For 8 crystals that contain titanium I computed the maximum zone-centre phonon frequency without LO shift and minimum optical phonon frequency with PET-OMAD-S. The calculations were carried out in UPET, and the table summarizes the results. The mean atomic mass column requires no calculation, as it is determined by the formula of each crystal.

```
crystal	mean atomic mass (u)	max. phonon at Γ, no LO shift (cm⁻¹)	min. optical phonon at Γ (cm⁻¹)
Na4TiP2O9 (Cmme)	21.6	1147.36	-105
BaCaTi2O6 (Fm-3m)	36.9	798.49	-143
Ti6C5N (C2/m)	30.1	717.10	239
TiMo3CN (Imm2)	60.3	685.69	158
ZrTi2PbS6 (P4/mmm)	58.7	420.71	-222
HfTi2VSi4 (Pmmm)	54.7	390.90	-88
TiGe (NiAs type)	60.2	310.15	162
TiPd2PtGe2 (P2/m)	100.2	249.89	37
```

The mean atomic mass and the maximum zone-centre phonon frequency without LO shift broadly run against each other in this table. A higher mean atomic mass usually comes with a lower maximum zone-centre phonon frequency without LO shift. The trend breaks down for TiMo3CN relative to HfTi2VSi4. Its mean atomic mass is higher, at 60.3 u against 54.7 u, but its maximum zone-centre phonon frequency without LO shift is higher, at 685.69 cm⁻¹ against 390.90 cm⁻¹. Negative values in the table of phonon frequencies stand for imaginary frequencies. Where they appear, the structure is not stable in the form considered here.